**Calculated mean nearest-neighbour distance, density and band gap of crystals that contain indium**

Using the unnamed code with HISS, the mean nearest-neighbour distance, density and band gap were computed for 12 crystals that contain indium. The table below summarises the results.

```
crystal     structure  mean nearest-neighbour distance (Å)  density (g/cm³)  band gap (eV)
GaIn6P7            R3                                2.473            4.745            2.0
LiInSe2      I4_1/amd                                2.666            5.346            1.5
Li2InSbSe4      I-4m2                                2.757            5.350            0.0
AlIn6Sb7           R3                                2.760            5.549            1.0
GaIn6As7           R3                                2.561            5.630            0.9
In6BSb7            R3                                2.616            5.886            0.9
In2BiAs         P-4m2                                2.722            6.572            0.0
ScIn3C3      P6_3/mmc                                2.255            6.702            1.6
YIn3C3       P6_3/mmc                                2.296            7.001            1.6
AlGa4InN6        Cmmm                                2.057            7.309            2.1
InCu5           P-62m                                2.623            8.913            0.0
InAg5           P-62m                                2.946            9.911            0.0
```

The mean nearest-neighbour distance ranged from 2.057 Å for AlGa4InN6 to 2.946 Å for InAg5. The table showed a tendency for the mean nearest-neighbour distance to be smaller in crystals where the band gap was larger. One exception was AlIn6Sb7, whose band gap of 1.0 eV was larger than the 0.0 eV of InCu5, while its mean nearest-neighbour distance, 2.760 Å, was larger than that of InCu5, 2.623 Å.